**Calculated Debye temperature, shear modulus, elastic constant C11 and elastic constant C13 for crystals that contain nitrogen**

Using SevenNet 0.13.0 and the SevenNet-l3i5+D3(BJ) method, we computed the Debye temperature, shear modulus, elastic constant C11 and elastic constant C13 for 18 crystals that contain nitrogen, and the table gathers them in one place.

```json
[
  {"crystal": "ZnSiN2 (R3m)", "elastic Debye temperature (K)": 641.55, "shear modulus (GPa)": 85.6, "C11 (GPa)": 337.83, "C13 (GPa)": 110},
  {"crystal": "AlNO4 (P3_221)", "elastic Debye temperature (K)": 551.25, "shear modulus (GPa)": 36.7, "C11 (GPa)": 101.13, "C13 (GPa)": 52},
  {"crystal": "Al5GaN6 (P31m)", "elastic Debye temperature (K)": 822.27, "shear modulus (GPa)": 112.2, "C11 (GPa)": 363.91, "C13 (GPa)": 107},
  {"crystal": "AlIn2N3 (P3m1)", "elastic Debye temperature (K)": 435.85, "shear modulus (GPa)": 58.7, "C11 (GPa)": 243.18, "C13 (GPa)": 82},
  {"crystal": "InBN2 (P-4m2)", "elastic Debye temperature (K)": 607.53, "shear modulus (GPa)": 98.6, "C11 (GPa)": 417.65, "C13 (GPa)": 147},
  {"crystal": "Sc5Al3N8 (R-3m)", "elastic Debye temperature (K)": 804.93, "shear modulus (GPa)": 118.6, "C11 (GPa)": 391.64, "C13 (GPa)": 102},
  {"crystal": "GaIn4BN6 (P3)", "elastic Debye temperature (K)": 431.88, "shear modulus (GPa)": 61.6, "C11 (GPa)": 220.99, "C13 (GPa)": 98},
  {"crystal": "ScGaIn4N6 (P3)", "elastic Debye temperature (K)": 387.59, "shear modulus (GPa)": 50.0, "C11 (GPa)": 208.20, "C13 (GPa)": 91},
  {"crystal": "RbGaH8N4 (P4/n)", "elastic Debye temperature (K)": 290.11, "shear modulus (GPa)": 9.2, "C11 (GPa)": 26.54, "C13 (GPa)": 10},
  {"crystal": "ScAl2GaN4 (P4mm)", "elastic Debye temperature (K)": 828.89, "shear modulus (GPa)": 139.2, "C11 (GPa)": 440.19, "C13 (GPa)": 167},
  {"crystal": "NaN3 (R-3m)", "elastic Debye temperature (K)": 271.63, "shear modulus (GPa)": 7.2, "C11 (GPa)": 39.70, "C13 (GPa)": 25},
  {"crystal": "Ga2InN3 (P6_3mc)", "elastic Debye temperature (K)": 475.82, "shear modulus (GPa)": 71.6, "C11 (GPa)": 257.73, "C13 (GPa)": 87},
  {"crystal": "Sc4AlN5 (R-3m)", "elastic Debye temperature (K)": 815.61, "shear modulus (GPa)": 127.4, "C11 (GPa)": 386.27, "C13 (GPa)": 106},
  {"crystal": "ScAl5N6 (R3)", "elastic Debye temperature (K)": 788.26, "shear modulus (GPa)": 92.8, "C11 (GPa)": 330.58, "C13 (GPa)": 119},
  {"crystal": "RbInH8N4 (P4/n)", "elastic Debye temperature (K)": 259.78, "shear modulus (GPa)": 8.6, "C11 (GPa)": 26.05, "C13 (GPa)": 13},
  {"crystal": "YGaIn4N6 (P3)", "elastic Debye temperature (K)": 367.60, "shear modulus (GPa)": 47.3, "C11 (GPa)": 202.65, "C13 (GPa)": 94},
  {"crystal": "GaInN2 (P3m1)", "elastic Debye temperature (K)": 436.57, "shear modulus (GPa)": 63.6, "C11 (GPa)": 234.19, "C13 (GPa)": 86},
  {"crystal": "GaIn4N5 (I-4)", "elastic Debye temperature (K)": 383.00, "shear modulus (GPa)": 53.2, "C11 (GPa)": 197.31, "C13 (GPa)": 121}
]
```

No crystal here exceeds ScAl2GaN4 in elastic constant C13, which reaches 167 GPa, and none falls below RbGaH8N4, at 10 GPa. There is a general tendency in the table for a higher elastic constant C13 to go along with a higher shear modulus.

The tendency does not hold everywhere. Compared with Sc5Al3N8, GaIn4N5 has a higher elastic constant C13 (121 GPa against 102 GPa) but a lower shear modulus (53.2 GPa against 118.6 GPa). On average, the elastic constant C13 is 117 GPa for the 5 crystals that contain scandium and 79 GPa for the remaining ones.